Results for crystals of space group P3m1: density and density of states near the Fermi level

We calculated the density and density of states near the Fermi level of 14 crystals of space group P3m1 with PBE, running VASP, and the values are set out in the table below.

```
crystal      density (g/cm³)  DOS within 0.2 eV of the Fermi level (states/eV per atom)
GaInAs2N4               5.67                                                       0.13
Co2AgRu                10.10                                                       0.97
Ni2Pt2MoSi4             8.66                                                       0.66
TiRu3CN3                8.08                                                       0.56
HfNb3Al2C2              7.36                                                       0.38
TaSnPbC                 9.68                                                       0.61
PdPtBiSb               11.72                                                       0.55
AlRuW                  11.48                                                       0.76
ZrHf2C2N               10.81                                                       0.17
Si6GeC                  2.89                                                       0.10
GaCuSe2                 5.25                                                       0.19
Ga4AsN3                 5.74                                                       0.13
MnZnTeO                 5.30                                                       0.07
TaVN                   11.17                                                       0.49
```

Where the density of states near the Fermi level was higher, the density was mostly higher too. This did not hold for Co2AgRu and PdPtBiSb. The density of states near the Fermi level of Co2AgRu was higher (0.97 states/eV per atom against 0.55 states/eV per atom), while its density was lower (10.10 g/cm³ against 11.72 g/cm³). The crystals TiRu3CN3 and PdPtBiSb had nearly the same density of states near the Fermi level, 0.56 states/eV per atom and 0.55 states/eV per atom, but clearly different values of the density: 8.08 g/cm³ and 11.72 g/cm³.